Each row is one of 12 films that contain antimony. The columns hold band gap, surface energy and work function. The values come from PBE calculations run in VASP.

```
crystal,crystal structure,film,band gap (eV),surface energy (J/m²),work function (eV)
LaSb(001),rock salt,19.6 Å,0.0,0.487,3.8
NiSb2(001),Pnnm,11.7 Å,0.0,0.837,4.6
InAu2SnSb2(11-20),R3m,7.3 Å,0.0,0.344,4.3
PdSb(10-10),NiAs type,7.2 Å,0.0,0.707,4.6
FeSb2(001),Pnnm,8.3 Å,0.0,0.968,4.3
La4BiSb(100),I4mm,4.7 Å,0.0,0.775,2.8
MgAgSb(100),P4/nmm,11.1 Å,0.0,0.452,4.0
InSb2P3(11-20),P-6m2,7.0 Å,0.0,0.139,4.5
Sb2Te2Se(010),Pm,6.3 Å,0.0,0.336,4.4
LiPd2Sb(110),Heusler,6.8 Å,0.0,0.727,4.2
LaPd2Sb2(100),P4/nmm,7.0 Å,0.0,0.773,4.1
InSb(010),Pmmn,9.0 Å,0.0,0.292,4.4
```

Sorting by surface energy gives no clear order in work function. The 3 crystals that contain indium have a mean surface energy of 0.258 J/m². The others have a mean of 0.674 J/m².